**Results for crystals of space group P6_3/mmc: Debye temperature, Young's modulus, minimum optical phonon frequency and elastic constant C12**

Listed below are 11 crystals of space group P6_3/mmc together with their Debye temperature, Young's modulus, minimum optical phonon frequency and elastic constant C12, as calculated with PBEsol using the unnamed plane-wave code.

```
crystal   elastic Debye temperature (K)  Young's modulus (GPa)  min. optical phonon at Γ (cm⁻¹)  C12 (GPa)
SrPdP                            293.39                     91                               74      98.40
ZrInNi2                          350.13                    157                               89     121.76
MgHfSi                           352.85                    143                               85      84.19
LiLaSi                           367.38                    103                              -96      27.79
LiTi2                            368.81                     74                               40      53.75
ZrAlNi2                          431.13                    178                              123     122.46
Zr2TiN                           439.33                    180                               50     112.71
V2InN                            497.04                    235                               68     103.00
LiTaO2                           535.14                    280                               53     118.96
LuTaN2                           546.28                    475                               87     153.02
Ti3Al3C5                         924.70                    374                               75     148.32
```

In general, a higher minimum optical phonon frequency goes with a higher elastic constant C12, although the trend is not strict. MgHfSi and LiTaO2 run against this tendency. MgHfSi has the higher minimum optical phonon frequency of the two (85 cm⁻¹ and 53 cm⁻¹), while its elastic constant C12 is lower (84.19 GPa and 118.96 GPa). Of the crystals in the table, 3 contain lithium. Their mean minimum optical phonon frequency is -1 cm⁻¹, against 81 cm⁻¹ for the others.

In the phonon table, negative frequencies denote imaginary modes. An imaginary mode shows that the structure is not stable in this form.